**Minimum direct gap and lattice parameter c of crystals of space group P2_12_12_1 from calculation**

We calculated the minimum direct gap and lattice parameter c of 6 crystals of space group P2_12_12_1 using PBE as implemented in Quantum ESPRESSO, and the results are collected in the following table.

| crystal | minimum direct gap (eV) | c (Å) |
|---|---|---|
| PdPBr | 0.321 | 6.750 |
| SiO2 | 5.531 | 7.189 |
| AlH3O3 | 5.708 | 7.305 |
| TeO2 | 3.100 | 8.821 |
| AlH3S3 | 2.728 | 9.380 |
| AlH3Se3 | 1.694 | 9.959 |

The largest lattice parameter c in the table is found for AlH3Se3, at 9.959 Å, and the smallest for PdPBr, at 6.750 Å. Within this table, the minimum direct gap and the lattice parameter c show no clear relation to each other. The 3 crystals that contain hydrogen have a mean lattice parameter c of 8.881 Å, while the remaining ones average 7.587 Å.